Table of maximum shift of a host atom and density of states near the Fermi level, calculated with r2SCAN+rVV10 in the unnamed code, covering 11 point defects in crystals that contain copper.

| crystal | crystal structure | defect | max. shift of a host atom (Å) | DOS within 0.4 eV of the Fermi level (states/eV per atom) |
|---|---|---|---|---|
| CaCuP | P6_3/mmc | Ca vacancy, cell of 23 atoms | 0.080 | 0.201 |
| CoCuSi4 | R-3m | Cu vacancy, cell of 23 atoms | 0.248 | 0.264 |
| SrCaCu2P2 | P-3m1 | Ca-on-Cu antisite, cell of 24 atoms | 0.302 | 0.301 |
| CuAu5Sn6 | P-3m1 | Sn vacancy (site 1 of 3), cell of 35 atoms | 0.097 | 0.340 |
| CuBi | NiAs type | Cu-on-Bi antisite, cell of 32 atoms | 0.134 | 0.368 |
| Al5NiCu | R3m | Al vacancy (site 3 of 5), cell of 27 atoms | 0.043 | 0.379 |
| CuPd2Sn | Pmmm | H interstitial, cell of 33 atoms | 0.025 | 0.423 |
| TiAl2NiCu4 | Pmmm | Ni-on-Ti antisite, cell of 32 atoms | 0.177 | 0.505 |
| Cu6RhIr | P-6m2 | C interstitial, cell of 25 atoms | 0.138 | 0.586 |
| NbCuPd6 | P4/mmm | Cu-on-Pd antisite (next to 4 Cu and 8 Pd), cell of 32 atoms | 0.034 | 0.646 |
| ThCu2 | P6/mmm | Ar interstitial, cell of 37 atoms | 1.491 | 0.648 |

Of all entries, the Ar interstitial in ThCu2 shows the highest density of states near the Fermi level (0.648 states/eV per atom) and the Ca vacancy in CaCuP the lowest (0.201 states/eV per atom). The density of states near the Fermi level does not follow the maximum shift of a host atom in any obvious way across these crystals.